Results for crystals that contain hafnium: minimum optical phonon frequency, formation energy and maximum zone-centre phonon frequency without LO shift

Below are the minimum optical phonon frequency, formation energy and maximum zone-centre phonon frequency without LO shift of 6 crystals that contain hafnium. All values come from calculations with PBEsol in GPAW 26.7.0.

| crystal | structure | min. optical phonon at Γ (cm⁻¹) | formation energy (eV/atom) | max. phonon at Γ, no LO shift (cm⁻¹) |
|---|---|---|---|---|
| YHfC2 | R-3m | 159 | −0.51 | 599.8 |
| HfMoPC | P3m1 | 132 | −0.54 | 602.0 |
| HfAu2 | I4/mmm | 102 | −0.62 | 149.3 |
| Sr2HfSnO6 | C2/m | 73 | −2.88 | 786.1 |
| HfSi5Ge6 | C2 | 44 | 0.19 | 393.7 |
| HfV3N4 | P4/mmm | −99 | −1.24 | 680.3 |

The highest formation energy belongs to HfSi5Ge6, at 0.19 eV/atom. The lowest formation energy belongs to Sr2HfSnO6, at −2.88 eV/atom. The maximum zone-centre phonon frequency without LO shift mostly runs against the formation energy: crystals with a higher formation energy generally show a lower maximum zone-centre phonon frequency without LO shift. The trend does not hold for YHfC2 and HfAu2. Although YHfC2 has the higher formation energy, −0.51 eV/atom compared with −0.62 eV/atom, its maximum zone-centre phonon frequency without LO shift of 599.8 cm⁻¹ is higher than that of HfAu2, 149.3 cm⁻¹. In the table of phonon frequencies, a negative value marks an imaginary frequency. Such a frequency shows that the structure is not stable in this form.